We calculated the change in volume per atom and distance to the site's neighbours of 12 point defects in crystals that contain gallium with PBEsol, using VASP 6.6.1, and the results are collected in the following table.

| crystal | crystal structure | defect | change in volume (%) | mean distance to neighbours (Å) |
|---|---|---|---|---|
| K2NaGaAs2 | C2/c | Ti-doped, cell of 24 atoms | 0.8 | 2.52 |
| Ga6Sb5As | Pmm2 | In-doped, cell of 24 atoms | 1.7 | 2.78 |
| Al6GaN7 | R3m | 16.7% Hg | 6.7 | 2.25 |
| GaIn2N3 | P3m1 | Pb-doped, cell of 36 atoms | 1.1 | 2.19 |
| AlGa3In2N6 | P3m1 | Se-doped, cell of 48 atoms | 3.7 | 2.42 |
| AlGaIn2Sb4 | P-4m2 | Si-doped, cell of 32 atoms | 0.4 | 2.64 |
| GaIn2P3 | P3m1 | Cd-doped, +0.5% biaxial strain in the (0001) plane, cell of 24 atoms | 0.2 | 2.52 |
| Al3GaSb4 | R3m | Si-doped, cell of 32 atoms | −1.6 | 2.46 |
| AlGa2P3 | P3m1 | In-doped, cell of 48 atoms | 0.8 | 2.49 |
| Ga5Sb3As2 | R3m | 6.67% Ge | 1.0 | 2.61 |
| Ga2In2AsP3 | R3m | Pb-doped, cell of 32 atoms | 1.6 | 2.63 |
| AlGaInP3 | P3m1 | Sc-doped, cell of 24 atoms | −0.2 | 2.50 |

Within this set, the change in volume per atom does not vary in any consistent way with the distance to the site's neighbours. Among the crystals considered, Al6GaN7 with 16.7% Hg has the largest change in volume per atom (6.7 %) and Si-doped Al3GaSb4 the smallest (−1.6 %). Separating the 3 crystals that contain nitrogen from the others gives mean values of the change in volume per atom of 3.8 % and 0.5 %, respectively.